Calculated volume per atom, Young's modulus and formation energy of crystals of space group Pm-3m

The volume per atom, Young's modulus and formation energy of 10 crystals of space group Pm-3m are listed below. They were computed with UPET, using PET-OMat-S+D3(BJ).

\begin{tabular}{lrrr}
\hline
crystal & volume per atom (Å³) & Young's modulus (GPa) & formation energy (eV/atom) \\
\hline
K8Se3S & 35.800 & 18 & -1.1421 \\
Sr3SbCl3 & 34.763 & 46 & -2.1057 \\
La3LuN4 & 17.086 & 199 & -1.5208 \\
Sr4Se3S & 29.317 & 74 & -2.1566 \\
Ca3BiCl3 & 30.401 & 47 & -1.9585 \\
Sr4SeS3 & 27.679 & 82 & -2.2551 \\
Sr3NCl3 & 26.355 & 75 & -2.0039 \\
Sr3AsCl3 & 31.637 & 56 & -2.2329 \\
LaLu3N4 & 14.484 & 286 & -1.7984 \\
K8SeS3 & 33.928 & 22 & -1.1655 \\
\hline
\end{tabular}

The Young's modulus ranges from 18 GPa for K8Se3S to 286 GPa for LaLu3N4. Most crystals with a larger volume per atom have a lower Young's modulus. The rule is not strict. Compare Sr3SbCl3 with K8SeS3. The volume per atom is larger for Sr3SbCl3 (34.763 Å³) than for K8SeS3 (33.928 Å³). Still, the Young's modulus of Sr3SbCl3 is higher, at 46 GPa against 22 GPa.